**Formation energy, minimum direct gap and volume per atom of crystals that contain bismuth**

For 7 crystals that contain bismuth we calculated the formation energy, minimum direct gap and volume per atom with PBEsol in CP2K 2026.2, and the results are gathered in the table below. The mean atomic mass is not a result of the calculations but follows directly from the chemical formula.

| crystal | structure | formation energy (eV/atom) | minimum direct gap (eV) | mean atomic mass (u) | volume per atom (Å³) |
|---|---|---|---|---|---|
| Sr2TaBiO6 | C2/m | -2.654 | 2.538 | 66.1 | 14.9 |
| RbK2BiI6 | Fm-3m | -1.151 | 2.650 | 113.4 | 53.5 |
| RbNa2BiI6 | Fm-3m | -0.927 | 2.138 | 110.2 | 53.1 |
| RbLi2BiI6 | Fm-3m | -0.778 | 2.009 | 107.0 | 52.7 |
| RbTl2BiI6 | Fm-3m | -0.709 | 2.231 | 146.5 | 51.8 |
| K3Bi | Fm-3m | -0.372 | 0.247 | 81.6 | 39.9 |
| K4Ag2BiAs | Amm2 | -0.328 | 1.169 | 82.0 | 32.4 |

Crystals with a larger minimum direct gap mostly have a lower formation energy, although the trend is not strict. RbK2BiI6 and Sr2TaBiO6 break the pattern: RbK2BiI6 has the larger minimum direct gap of the two (2.650 eV versus 2.538 eV), and still its formation energy (-1.151 eV/atom) is higher than that of Sr2TaBiO6 (-2.654 eV/atom).

Calculations of this kind do not tell us whether all of these crystals can actually be made, and some of them exist only on paper.